Formation energy, band gap and density of states near the Fermi level of crystals that contain oxygen

This table lists 14 crystals that contain oxygen with their formation energy, band gap and density of states near the Fermi level. All values were calculated with PBEsol in the unnamed plane-wave code.

```
crystal,formation energy (eV/atom),band gap (eV),DOS within 0.2 eV of the Fermi level (states/eV per atom)
Ti6O (P-31m),-0.86,0.00,0.75
Ti6NO2 (P-31m),-1.78,0.00,0.67
FeRuSb2O6 (R3),-1.07,0.00,0.63
AgWO3 (cubic perovskite),-1.46,0.00,0.23
SrLiO2 (P4/mmm),-1.93,0.00,0.84
BaNb2PbO6 (P4/mmm),-2.51,0.00,0.29
In2CdGeO6 (P-6m2),-1.35,0.00,0.08
K2TiTeO6 (Amm2),-1.89,0.00,0.10
SrPdS2O (Cmcm),-1.07,0.00,0.48
Sr3Fe2O5 (Immm),-2.18,0.00,0.49
La3ZrO (Pm-3m),-1.09,0.00,1.02
LuAl2GaO6 (P4/mmm),-2.38,0.00,0.34
Sc2O (I4_1/amd),-2.09,0.00,0.76
Sr2TiCrO6 (P4/mmm),-2.87,0.00,0.30
```

No clear connection between density of states near the Fermi level and formation energy can be seen in these data.